We calculated the formation energy, density and mean nearest-neighbour distance of 10 crystals of space group Amm2 with MACE-MPA-0+D3(BJ), using MACE, and collected the results in the table below.

```
crystal        formation energy (eV/atom)  density (g/cm³)  mean nearest-neighbour distance (Å)
AlB5N6                            −1.0963            2.427                               1.4751
MgZrTiO5                          −3.2508            3.990                               1.9691
SrCaLi4Nb4O14                     −2.8103            4.373                               2.0002
Na3TaNb2O9                        −2.6755            5.047                               2.0381
TiSnPb2O6                         −2.0621            8.455                               2.0610
KNbO3                             −2.6587            4.474                               2.0926
ZrHfPb2O6                         −2.7112            8.838                               2.1117
BaZr2PbO6                         −3.0608            6.876                               2.1970
Sr2ZrSnO6                         −2.9515            5.677                               2.2001
CsLaZrHfO6                        −3.3929            7.229                               2.2076
```

In general, a larger mean nearest-neighbour distance went together with a higher density, although not in every case. The tendency did not hold for Sr2ZrSnO6 compared with TiSnPb2O6: with a larger mean nearest-neighbour distance (2.2001 Å against 2.0610 Å), Sr2ZrSnO6 had a lower density, 5.677 g/cm³ against 8.455 g/cm³. The calculations placed CsLaZrHfO6 at the top of the range in mean nearest-neighbour distance, with 2.2076 Å, and AlB5N6 at the bottom, with 1.4751 Å. The crystals Na3TaNb2O9 and TiSnPb2O6 had nearly the same mean nearest-neighbour distance (2.0381 Å and 2.0610 Å) but clearly different values of density (5.047 g/cm³ and 8.455 g/cm³). Whether every crystal considered here can be synthesised was not addressed by these calculations, and some of them are known only in theory.